The formation energy and volume per atom of crystals with the cubic perovskite structure

For 10 crystals with the cubic perovskite structure, the formation energy and volume per atom were calculated with PBE, using VASP. The results are collected in the table that follows. Unlike the other columns, the mean atomic mass was not calculated but derived from each formula.

| crystal | formation energy (eV/atom) | mean atomic mass (u) | volume per atom (Å³) |
|---|---|---|---|
| RbMgF3 | -3.254 | 33 | 14.01 |
| NaNbO3 | -2.525 | 33 | 12.55 |
| BaInF3 | -2.476 | 62 | 21.93 |
| ScBiO3 | -2.043 | 60 | 13.51 |
| LaTlO3 | -1.536 | 78 | 15.99 |
| CsGeCl3 | -1.359 | 62 | 30.44 |
| CsCuCl3 | -1.115 | 61 | 24.81 |
| LaFeTe3 | -0.439 | 116 | 28.30 |
| YFeTe3 | -0.134 | 106 | 27.50 |
| ScFeTe3 | 0.124 | 97 | 26.83 |

Crystals with a higher mean atomic mass tend, on the whole, to have a larger volume per atom as well. One departure from the rule concerns ScFeTe3 and CsGeCl3. Although ScFeTe3 has the higher mean atomic mass (97 u, compared with 62 u), its volume per atom of 26.83 Å³ is smaller than the 30.44 Å³ of CsGeCl3.

The volume per atom increases without interruption in the series ScFeTe3 26.83 Å³, YFeTe3 27.50 Å³, LaFeTe3 28.30 Å³, in which one element descends through its group. Although their mean atomic masses are almost equal (60 u for ScBiO3, 61 u for CsCuCl3), the two differ markedly in volume per atom, at 13.51 Å³ and 24.81 Å³. Those 3 crystals that contain oxygen average 14.02 Å³ in volume per atom, while the remaining ones average 24.83 Å³.